### Calculated change in volume per atom, distance to the site's neighbours and density of states near the Fermi level of point defects in crystals that contain nitrogen

Each of the 15 point defects in crystals that contain nitrogen in the table has its change in volume per atom, distance to the site's neighbours and density of states near the Fermi level from a calculation with HSE06, run in the unnamed code.

```
crystal  crystal structure                      defect  change in volume (%)  mean distance to neighbours (Å)  DOS within 0.4 eV of the Fermi level (states/eV per atom)
NbN                WC type  Fe-doped, cell of 36 atoms                -0.689                             2.26                                                        0.1
WN                 WC type  La-doped, cell of 36 atoms                 8.341                             2.46                                                        0.2
TaN                WC type  Ti-doped, cell of 36 atoms                -0.464                             2.22                                                        0.2
Nb4N5                 I4/m   P-doped, cell of 36 atoms                 2.344                             2.41                                                        0.2
Y4TaN5                  I4   O-doped, cell of 40 atoms                -0.594                             2.43                                                        0.2
Zr5C3N2               R-3m  Mo-doped, cell of 30 atoms                -1.405                             2.30                                                        0.2
HfN              rock salt                    12.5% Cd                 1.893                             2.34                                                        0.2
MoN               P6_3/mmc                    2.78% Na                 0.219                             2.25                                                        0.3
TiN              rock salt  Si-doped, cell of 54 atoms                -0.612                             1.94                                                        0.3
Ti2GaN            P6_3/mmc                     12.5% C                 0.675                             2.08                                                        0.3
Zr2InN            P6_3/mmc   P-doped, cell of 32 atoms                 2.955                             2.43                                                        0.3
Zr3InN2           P6_3/mmc   S-doped, cell of 36 atoms                 2.171                             2.47                                                        0.3
Ti2N                rutile                     12.5% V                -2.019                             2.00                                                        0.4
Hf5N4                 R-3m  Ti-doped, cell of 36 atoms                -0.870                             2.24                                                        0.4
Sc3InN               Pm-3m   P-doped, cell of 40 atoms                 3.689                             2.41                                                        0.4
```

The distance to the site's neighbours and the change in volume per atom tend to rise together: a larger distance to the site's neighbours usually comes with a larger change in volume per atom. Mo-doped Zr5C3N2 and Ti2GaN with 12.5% C go against the tendency. With 2.30 Å against 2.08 Å, the distance to the site's neighbours of Mo-doped Zr5C3N2 is larger, while its change in volume per atom, -1.405 %, is smaller than that of Ti2GaN with 12.5% C, 0.675 %.